The table lists the elastic constant C11, elastic constant C12 and density of 10 crystals of space group P4/mmm, calculated with PBEsol in VASP.

```
crystal     C11 (GPa)  C12 (GPa)  density (g/cm³)
TaNbP2            308      216.1              8.8
LiTiO2            312      180.9              4.3
TiTa2Ru3          402      174.6             13.1
TiNbAl2Ru4        386      165.6              8.9
NiSi              259      142.2              6.6
Al2CuPt           258       86.2              9.5
BaSbPO2           195       82.2              5.9
NaCu4Se3           77       29.5              6.0
CuRu2             333       13.0              9.9
Na2AgN             63        4.9              3.0
```

In most cases, a crystal whose elastic constant C11 is higher also has a higher density. LiTiO2 and Al2CuPt run against this tendency. LiTiO2 has the higher elastic constant C11, 312 GPa against 258 GPa, but its density, 4.3 g/cm³, is lower than the 9.5 g/cm³ of Al2CuPt. In the table, TiTa2Ru3 has the highest elastic constant C11, at 402 GPa, and Na2AgN has the lowest elastic constant C11, at 63 GPa. Averaged over the 3 crystals that contain ruthenium, the elastic constant C11 is 374 GPa. Averaged over the others, it is 210 GPa. Compare TaNbP2 and LiTiO2: elastic constant C11 308 GPa and 312 GPa, density 8.8 g/cm³ and 4.3 g/cm³. The first pair is close, the second is not.